This page gives calculated distance to the site's neighbours and change in volume per atom for 15 point defects in crystals that contain gallium. The calculations were done in Quantum ESPRESSO at the PBEsol level.

| crystal | crystal structure | defect | mean distance to neighbours (Å) | change in volume (%) |
|---|---|---|---|---|
| GaBi | zinc blende | 25% Se | 2.6325 | −3.62 |
| GaInSb2 | P3m1 | 25% Se | 2.6461 | −1.94 |
| GaIn2SbP2 | P3m1 | 25% Mg | 2.5881 | −1.58 |
| GaIn5N6 | P3m1 | Zn-doped, cell of 36 atoms | 2.0276 | −1.50 |
| AlGaInSb3 | P3m1 | Zn-doped, cell of 24 atoms | 2.6153 | −1.06 |
| AlGa3P4 | P3m1 | 8.33% Si | 2.2854 | −0.40 |
| Al2Ga4P3N3 | P3m1 | 16.7% C | 2.0288 | 0.38 |
| GaInP2 | R3m | 6.25% Ge | 2.5082 | 0.56 |
| GaSb | zinc blende | Br-doped, cell of 32 atoms | 2.7894 | 1.49 |
| GaIn3N4 | P3m1 | Pb-doped, cell of 32 atoms | 2.2603 | 2.98 |
| GaP | zinc blende | 25% Ge | 2.4172 | 3.61 |
| AlGaPN | P3m1 | Pb-doped, cell of 32 atoms | 2.4132 | 3.84 |
| Ga6AsN5 | P3m1 | 16.7% Sn | 2.3445 | 7.53 |
| CaGa | Cmcm | 25% Sn | 2.7466 | 7.67 |
| GaCuO2 | P6_3/mmc | 25% F | 2.2641 | 7.80 |

Sorting by change in volume per atom does not bring the distance to the site's neighbours into any recognisable order. The largest distance to the site's neighbours in the table belongs to Br-doped GaSb (2.7894 Å), the smallest distance to the site's neighbours to Zn-doped GaIn5N6 (2.0276 Å). Averaged over the 5 crystals that contain nitrogen, the distance to the site's neighbours is 2.2149 Å. For the rest it is 2.5493 Å.